Using WC in SIESTA 5.4.2, density of states near the Fermi level, volume per atom and density were calculated for 13 crystals of space group I4/mmm, and the table gives the results.

```
crystal    DOS within 0.2 eV of the Fermi level (states/eV per atom)  volume per atom (Å³)  density (g/cm³)
InCd2SbO2                                                        0.1                 18.45            7.400
V2Se5                                                            0.7                 34.05            3.461
Mg                                                               0.4                 22.49            1.795
KNi2Se2                                                          1.2                 19.51            5.352
TaAl3                                                            0.2                 15.64            6.954
HfCu2                                                            0.5                 14.48           11.678
AgPd3                                                            1.4                 15.15           11.704
YRu2Ge2                                                          0.6                 17.58            8.242
Cu3Pt                                                            0.3                 12.42           12.897
AgPt3                                                            1.3                 15.50           18.560
NbAl3                                                            0.1                 15.73            4.587
SrCd4                                                            0.5                 25.75            6.928
TiAl4Cu                                                          0.9                 18.41            3.297
```

At the top of the range, V2Se5 reaches a volume per atom of 34.05 Å³. At the bottom stands Cu3Pt with 12.42 Å³. On the whole, the crystals with a larger volume per atom are those with a lower density, with some exceptions. Against the trend, the density of SrCd4 (6.928 g/cm³) is higher than that of TiAl4Cu (3.297 g/cm³), even though the volume per atom of SrCd4 is larger, 25.75 Å³ against 18.41 Å³. Comparing mean atomic masses, 107 u for SrCd4 and 37 u for TiAl4Cu, shows why SrCd4 is the denser crystal despite its larger volume per atom. Density is mean atomic mass divided by volume per atom, and here the mass difference wins. The same kind of exception occurs for InCd2SbO2 against NbAl3. With 18.45 Å³, InCd2SbO2 has the larger volume per atom of the two (15.73 Å³ for NbAl3), while its density of 7.400 g/cm³ is higher than the 4.587 g/cm³ of NbAl3. Density equals mean atomic mass divided by volume per atom. InCd2SbO2 has the larger volume per atom, but its atoms average 82 u against 43 u for NbAl3, which makes InCd2SbO2 the denser of the two. TaAl3 and AgPt3 have nearly the same volume per atom, 15.64 Å³ and 15.50 Å³, yet clearly different values of density: 6.954 g/cm³ and 18.560 g/cm³.